## Crystals of space group P-6m2: shear modulus and mean nearest-neighbour distance

What follows is a table of shear modulus and mean nearest-neighbour distance for 10 crystals of space group P-6m2, all of it calculated with PBE+D3(BJ) in VASP.

```
crystal,shear modulus (GPa),mean nearest-neighbour distance (Å)
GaInTeSe,15.7,2.6122
ReTeS,22.8,2.5542
ZrWS4,25.5,2.4851
TiTaSe4,34.0,2.5781
WMoTe4,40.7,2.7201
GaBAsN,42.3,1.9005
WMoSe2S2,46.1,2.4694
WMo3S8,46.7,2.4008
WMoO4,58.8,2.0435
B4PN3,59.9,1.5714
```

The highest shear modulus in the table belongs to B4PN3, at 59.9 GPa, and the lowest to GaInTeSe, at 15.7 GPa. As a rule of thumb, the mean nearest-neighbour distance and the shear modulus pull in opposite directions here: where the mean nearest-neighbour distance is larger, the shear modulus tends to be lower.

WMoTe4 and ReTeS break the pattern. With 2.7201 Å, WMoTe4 has the larger mean nearest-neighbour distance (against 2.5542 Å for ReTeS), while its shear modulus of 40.7 GPa is higher than the 22.8 GPa of ReTeS. WMo3S8 and GaBAsN also go against the trend. With 2.4008 Å, the mean nearest-neighbour distance of WMo3S8 is larger than the 1.9005 Å of GaBAsN, but its shear modulus is higher, at 46.7 GPa compared with 42.3 GPa. ZrWS4 and WMoSe2S2 have almost the same mean nearest-neighbour distance, 2.4851 Å and 2.4694 Å, but clearly different shear moduli: 25.5 GPa and 46.1 GPa.